For 8 point defects in crystals that contain silver, the distance to the site's neighbours and density of states near the Fermi level given below were obtained from LDA calculations performed with the unnamed code.

| crystal | crystal structure | defect | mean distance to neighbours (Å) | DOS within 0.4 eV of the Fermi level (states/eV per atom) |
|---|---|---|---|---|
| Cd2AgAu | Heusler | 12.5% Zn | 2.8109 | 0.25 |
| Cu3Ag3Sn2 | Pmm2 | 8.33% Cd, −0.75% biaxial strain in the (100) plane | 2.8348 | 0.26 |
| LiAg7 | Fm-3m | Cu-doped, cell of 32 atoms | 2.7650 | 0.28 |
| CsAg4Se3 | P4/mmm | Cl-doped, cell of 32 atoms | 2.8573 | 0.31 |
| Al5Ag | P2/m | B-doped, cell of 36 atoms | 2.7849 | 0.35 |
| Ni4AgAuSn4 | Pm | 25% As | 2.3949 | 0.40 |
| Cu2AgSn | P2_1/m | 25% Fe | 2.6951 | 0.57 |
| Ti2Ag | I4/mmm | Mg-doped, cell of 27 atoms | 2.8809 | 0.84 |

In the present data, the distance to the site's neighbours gives no reliable indication of the density of states near the Fermi level. Among the crystals considered, Mg-doped Ti2Ag has the highest density of states near the Fermi level (0.84 states/eV per atom) and Cd2AgAu with 12.5% Zn the lowest (0.25 states/eV per atom).